Computed density, minimum optical phonon frequency and maximum zone-centre phonon frequency without LO shift of crystals that contain copper

Calculations with MACE-MPA-0+D3(BJ) in MACE 0.3.16 yield the density, minimum optical phonon frequency and maximum zone-centre phonon frequency without LO shift for 8 crystals that contain copper. These values make up the table.

```
crystal     structure  density (g/cm³)  min. optical phonon at Γ (cm⁻¹)  max. phonon at Γ, no LO shift (cm⁻¹)
CuSO3          P2_1/m            3.917                             -399                                920.30
CuBiCl2O         Cmcm            6.495                             -124                                388.01
CuSbP2Se6          C2            4.901                              -64                                425.30
NbCuO3            R3c            5.959                              -34                                759.82
Mn2CuAsSe4         Cm            5.167                               19                                237.59
InCu3O2            P2            6.356                               21                                641.64
TlCu7O4          P2/m            6.994                               37                                610.37
NaTiCuN2        P-4m2            3.901                              110                                507.33
```

Within this set, knowing the maximum zone-centre phonon frequency without LO shift of a crystal says little about its minimum optical phonon frequency. A negative frequency in this table stands for an imaginary mode. The presence of an imaginary mode means that this form of the structure is not stable. The calculations leave open whether each of these crystals can be made. Some exist only as proposals on paper.